### A table of crystals of space group P6_3mc and their band gap, lattice parameter a and density

We calculated the band gap, lattice parameter a and density for 6 crystals of space group P6_3mc with RPBE in VASP, and the results are listed below. You do not need a calculation for the mean atomic mass: it comes straight from the formula.

| crystal | band gap (eV) | a (Å) | density (g/cm³) | mean atomic mass (u) |
|---|---|---|---|---|
| Ti2AlMoC2 | 0.00 | 3.07 | 5.3 | 40.4 |
| TiC | 0.00 | 3.59 | 4.1 | 29.9 |
| VGaC2 | 0.43 | 3.34 | 4.8 | 36.2 |
| SnC | 0.58 | 3.62 | 6.4 | 65.4 |
| TaGaC2 | 0.66 | 3.48 | 8.2 | 68.7 |
| CdS | 1.16 | 4.25 | 4.4 | 72.2 |

There is a tendency here: a larger band gap usually goes along with a higher mean atomic mass. Here is one case that does not fit: the band gap is 0.43 eV for VGaC2 and 0.00 eV for Ti2AlMoC2, while the mean atomic mass is 36.2 u for VGaC2 and 40.4 u for Ti2AlMoC2, so VGaC2 has the lower mean atomic mass of the two. One thing to know about RPBE: its band gaps are usually too small compared with measurements. With RPBE, calculated volumes are usually slightly too large, so the densities come out slightly too low.